Calculated band gap, birefringence and mean nearest-neighbour distance for crystals of space group P-3m1

We calculated the band gap, birefringence and mean nearest-neighbour distance of 16 crystals of space group P-3m1 with PBEsol, using VASP, and list them in the table. Compared with measurement, PBEsol usually underestimates band gaps.

| crystal | band gap (eV) | birefringence, extraordinary less ordinary index | mean nearest-neighbour distance (Å) |
|---|---|---|---|
| Ba2MgO3 | 2.0 | −0.003 | 2.505 |
| KAgBr2 | 2.1 | −0.099 | 2.961 |
| Ba2SrZrTi2O9 | 2.1 | −0.004 | 2.143 |
| AlGa2InO6 | 2.2 | 0.015 | 1.961 |
| Ca3ZrTi2O9 | 2.3 | −0.020 | 2.052 |
| La2SeO2 | 2.3 | 0.020 | 2.531 |
| K3NaCr2O8 | 3.0 | 0.012 | 1.915 |
| SrCaO2 | 3.2 | 0.003 | 2.472 |
| Cs2RbI3 | 3.6 | 0.001 | 3.843 |
| LuScO3 | 3.7 | −0.076 | 2.148 |
| TiTl2F6 | 3.7 | −0.059 | 2.105 |
| AlIn2F9 | 4.4 | 0.000 | 1.917 |
| Cs2BrCl | 4.4 | 0.000 | 3.515 |
| CsRb2Cl3 | 5.0 | 0.001 | 3.378 |
| BaNa2MgP2O8 | 5.0 | −0.008 | 1.781 |
| AlGa2F9 | 5.1 | 0.000 | 1.841 |

The mean nearest-neighbour distance does not follow the birefringence in any clear way here. Among these crystals, KAgBr2 has the lowest birefringence, -0.099, and La2SeO2 the highest, 0.020.